**Maximum shift of a host atom and defect formation energy of selected cadmium interstitials**

We report the maximum shift of a host atom and defect formation energy of 12 cadmium interstitials. All values were obtained from PET-OMat-S calculations performed with UPET.

| crystal | crystal structure | defect | max. shift of a host atom (Å) | defect formation energy (eV) |
|---|---|---|---|---|
| CaCd3 | Cu3Au type | Cd interstitial, cell of 33 atoms | 0.76 | -0.668 |
| CdHgSeS | R3m | Cd interstitial, cell of 29 atoms | 3.04 | 0.905 |
| CdTe | zinc blende | Cd interstitial, cell of 33 atoms | 0.13 | 1.445 |
| Cd4Te2SeS | R3m | Cd interstitial, cell of 33 atoms | 0.25 | 1.527 |
| Zn3CdTe4 | P3m1 | Cd interstitial, cell of 33 atoms | 0.22 | 1.630 |
| MgCd2AsP | P3m1 | Cd interstitial, cell of 31 atoms | 0.74 | 1.643 |
| CdO | wurtzite | Cd interstitial, cell of 37 atoms | 0.36 | 1.748 |
| Cd3Se2S | I-4m2 | Cd interstitial, cell of 31 atoms | 0.16 | 1.919 |
| CaCd2As2 | P-3m1 | Cd interstitial, cell of 31 atoms | 0.17 | 2.127 |
| MgZn3Cd2O6 | C2 | Cd interstitial, cell of 37 atoms | 1.89 | 2.779 |
| CdS | rock salt | Cd interstitial, cell of 33 atoms | 0.50 | 2.978 |
| ZnCdGe2O6 | R3 | Cd interstitial, cell of 41 atoms | 0.43 | 3.745 |

For the crystals listed, the maximum shift of a host atom shows no evident dependence on the defect formation energy. The maximum shift of a host atom ranges from 0.13 Å for the Cd interstitial in CdTe to 3.04 Å for the Cd interstitial in CdHgSeS.

The defects considered are neutral. Their energies are given for atoms exchanged with the pure elements.